## Results for crystals of two elements: minimum direct gap, density and volume per atom

The table lists minimum direct gap, density and volume per atom for 11 crystals of two elements, calculated with r2SCAN+D3(BJ) in VASP 6.6.1.

| crystal | structure | minimum direct gap (eV) | density (g/cm³) | volume per atom (Å³) |
|---|---|---|---|---|
| LiCl | I4/mmm | 6.745 | 1.825 | 19.29 |
| MoO3 | Ama2 | 3.426 | 3.940 | 15.17 |
| AuBr | I4_1/amd | 2.136 | 8.227 | 27.94 |
| WSe3 | P4/mbm | 0.858 | 4.922 | 35.49 |
| CdCl2 | R-3m | 4.317 | 4.111 | 24.68 |
| ZrBr4 | P2/c | 3.179 | 4.190 | 32.57 |
| SbI3 | R-3 | 2.290 | 5.010 | 41.63 |
| BP | R-3m | 2.790 | 3.008 | 11.53 |
| CsCl | rock salt | 5.564 | 3.327 | 42.01 |
| Si3N4 | Fd-3m | 4.087 | 4.069 | 8.18 |
| LiBr | wurtzite | 5.719 | 2.965 | 24.32 |

Broadly, a crystal with a higher density has a smaller minimum direct gap. One case against the tendency is CdCl2 versus BP: density 4.111 g/cm³ against 3.008 g/cm³, but minimum direct gap 4.317 eV against 2.790 eV, so the minimum direct gap of CdCl2 is larger. Averaged over the 3 crystals that contain chlorine, the minimum direct gap is 5.542 eV. For the rest it is 3.061 eV.